Overview of Fermi velocity and density of states near the Fermi level for crystals of space group Pmmm

You'll find 10 crystals of space group Pmmm listed below together with their Fermi velocity and density of states near the Fermi level, each calculated with LDA using SIESTA 5.4.2. Bear in mind that the structures were relaxed with a different method, PBEsol, before these runs.

```
crystal   mean Fermi velocity (×10⁵ m/s)  DOS within 0.2 eV of the Fermi level (states/eV per atom)
AlCo2Ni                             1.99                                                      1.296
AlCo2Rh                             2.06                                                      1.454
Ni3Pd                               2.19                                                      1.699
TiAlCoRh                            2.55                                                      0.867
FeCoNi2                             2.64                                                      1.004
Co2PdPt                             3.00                                                      1.228
TiAlCoAg                            3.09                                                      0.891
TiMnGa2                             3.16                                                      0.730
NbCoRhRu                            3.98                                                      0.916
Fe2PdPt                             4.35                                                      0.659
```

Ni3Pd has the highest density of states near the Fermi level in the table, at 1.699 states/eV per atom, and Fe2PdPt the lowest, at 0.659 states/eV per atom. In most cases a higher density of states near the Fermi level goes with a lower Fermi velocity, although there are exceptions. There are exceptions, such as Ni3Pd compared with AlCo2Ni. The density of states near the Fermi level is higher for Ni3Pd, at 1.699 states/eV per atom rather than 1.296 states/eV per atom, and yet the Fermi velocity is higher, at 2.19 ×10⁵ m/s rather than 1.99 ×10⁵ m/s. The same happens with Co2PdPt and TiAlCoRh. Co2PdPt has the higher density of states near the Fermi level, at 1.228 states/eV per atom compared with 0.867 states/eV per atom, and yet its Fermi velocity is higher, at 3.00 ×10⁵ m/s compared with 2.55 ×10⁵ m/s for TiAlCoRh. Split the table into the 3 crystals that contain nickel and the rest, and the mean density of states near the Fermi level is 1.333 states/eV per atom in the first group and 0.964 states/eV per atom in the second.